We consider 8 crystals of space group C2/c. Their band gaps were calculated at the MS2 level with VASP 6.6.1 and are listed in the table. Prior to these calculations, the structures were relaxed with r2SCAN. The mean atomic mass is given for reference and follows from the formula, not from the calculations.

| crystal | band gap (eV) | mean atomic mass (u) |
|---|---|---|
| K2Bi4S7 | 1.6 | 87.6 |
| K2Sb4S7 | 1.7 | 60.7 |
| K2P4S7 | 2.0 | 32.8 |
| K2As4S7 | 2.1 | 46.3 |
| Hf2N2O | 2.3 | 80.2 |
| Ta2O5 | 3.3 | 63.1 |
| ScTaO4 | 4.0 | 48.3 |
| LuTaO4 | 4.2 | 70.0 |

For these crystals, knowing the band gap says little about the mean atomic mass. The band gap shows no monotonic trend through the series K2P4S7 2.0 eV, K2As4S7 2.1 eV, K2Sb4S7 1.7 eV, K2Bi4S7 1.6 eV, in which one element moves down its group.